The following table contains the outward shift of the neighbours and defect formation energy of 7 point defects in crystals that contain silicon. None of the values are measured. They were obtained from calculations with PET-OMAD-S in UPET.

```
crystal    crystal structure                                                     defect  mean outward shift of neighbours (Å)  defect formation energy (eV)
Ru4Si3Ge                  R3                        Ru-on-Ge antisite, cell of 32 atoms                                 -0.03                         2.179
SiC                 wurtzite                                C vacancy, cell of 35 atoms                                  0.06                         3.003
WMoSi2Ge2               P4mm                               Mo vacancy, cell of 23 atoms                                 -0.02                         3.395
WSiC2                   P3m1                                W vacancy, cell of 35 atoms                                  0.09                         2.484
W3MoSi8                 Pmmm  Si vacancy (next to 2 Mo, 5 Si and 3 W), cell of 23 atoms                                 -0.02                         2.407
SiB3                    Imma                 Si vacancy (site 2 of 2), cell of 31 atoms                                  0.16                         3.272
Si5Ge5Sn2                 Cm          Sn-on-Si antisite (site 1 of 5), cell of 36 atoms                                  0.18                        -0.011
```

In this table, the outward shift of the neighbours and the defect formation energy show no clear relation to each other. The mean outward shift of the neighbours is 0.02 Å among the 3 crystals that contain tungsten and 0.09 Å among those that do not. Defect energies here refer to neutral defects and to atoms exchanged with the pure elements.